Computed lattice parameter a, formation energy and density of states near the Fermi level for crystals of space group P-3m1 that contain cobalt

Calculations with LDA, run in Quantum ESPRESSO 7.5, provide the lattice parameter a, formation energy and density of states near the Fermi level of the 7 crystals of space group P-3m1 that contain cobalt below.

```
crystal   a (Å)  formation energy (eV/atom)  DOS within 0.2 eV of the Fermi level (states/eV per atom)
AlCo2Pb2   3.98                      0.1018                                                       0.84
AlCo2Ge2   3.98                     -0.3829                                                       0.35
AlGa2Co2   3.94                     -0.3765                                                       0.77
AlCo2Si2   3.86                     -0.6463                                                       0.28
Co2IrSi6   3.79                     -0.5707                                                       0.32
Co2PdSi6   3.75                     -0.5063                                                       0.26
Co2RuSi6   3.75                     -0.5068                                                       0.34
```

A mean lattice parameter a of 3.79 Å holds for the 4 crystals that contain silicon, against 3.97 Å for the rest. The table shows a tendency for the density of states near the Fermi level to be higher when the lattice parameter a is larger. Against the trend, the density of states near the Fermi level of AlCo2Si2 is lower than that of Co2RuSi6, 0.28 states/eV per atom against 0.34 states/eV per atom, although its lattice parameter a is larger, 3.86 Å against 3.75 Å.